# Computed volume per atom and entropy at 298 K of crystals that contain gold

The table below lists the volume per atom and entropy at 298 K of 8 crystals that contain gold, calculated with PET-OMAD-S in UPET.

| crystal | structure | volume per atom (Å³) | entropy at 298 K (J/(K·mol of atoms)) |
|---|---|---|---|
| CsAu3Se2 | P-3m1 | 29.829 | 52.9 |
| Au2Sn | I4/mmm | 19.307 | 52.7 |
| YAu2Sn | Heusler | 20.759 | 51.1 |
| In2Au | antifluorite | 23.301 | 47.8 |
| Ga2Au | antifluorite | 18.735 | 42.9 |
| ZnNiAu2 | P4/mmm | 14.306 | 40.4 |
| Cu2Au | cubic Laves | 13.110 | 39.5 |
| Li3Au | Fm-3m | 14.993 | 30.3 |

The entropy at 298 K and the volume per atom move largely in step, and a larger volume per atom is found mostly among the crystals whose entropy at 298 K is higher. Among the crystals that break the pattern are Au2Sn and In2Au, where a higher entropy at 298 K for Au2Sn (52.7 J/(K·mol of atoms) against 47.8 J/(K·mol of atoms)) goes with a smaller volume per atom (19.307 Å³ against 23.301 Å³).